Calculated values of the minimum direct gaps for 6 crystals that contain arsenic are summarized below. The calculations used HISS as implemented in the unnamed plane-wave code. All structures used here were relaxed beforehand with HSE06. The mean atomic mass in the table is not a result of the calculations but follows directly from the formula.

| crystal | minimum direct gap (eV) | mean atomic mass (u) |
|---|---|---|
| Ba2ZnAsN (P2_1/m) | 1.739 | 85.8 |
| ZnInAsSe (R3m) | 1.296 | 83.5 |
| In4AsP3 (P3m1) | 1.407 | 78.4 |
| Sr2ZnAsP (Cmc2_1) | 1.540 | 69.3 |
| Ag3AsS4 (Pmn2_1) | 2.169 | 65.8 |
| SrMg2As2 (P-3m1) | 2.734 | 57.2 |

Of all entries, SrMg2As2 shows the largest minimum direct gap and ZnInAsSe the smallest, at 2.734 eV and 1.296 eV respectively. As a rule, though not without exceptions, the crystals with the larger minimum direct gaps show the lower mean atomic masses. An example that departs from the trend is Ba2ZnAsN. Its minimum direct gap of 1.739 eV lies above the 1.407 eV of In4AsP3, yet its mean atomic mass is higher: 85.8 u against 78.4 u. A mean minimum direct gap of 1.525 eV is found for the 3 crystals that contain zinc, compared with 2.103 eV for the rest.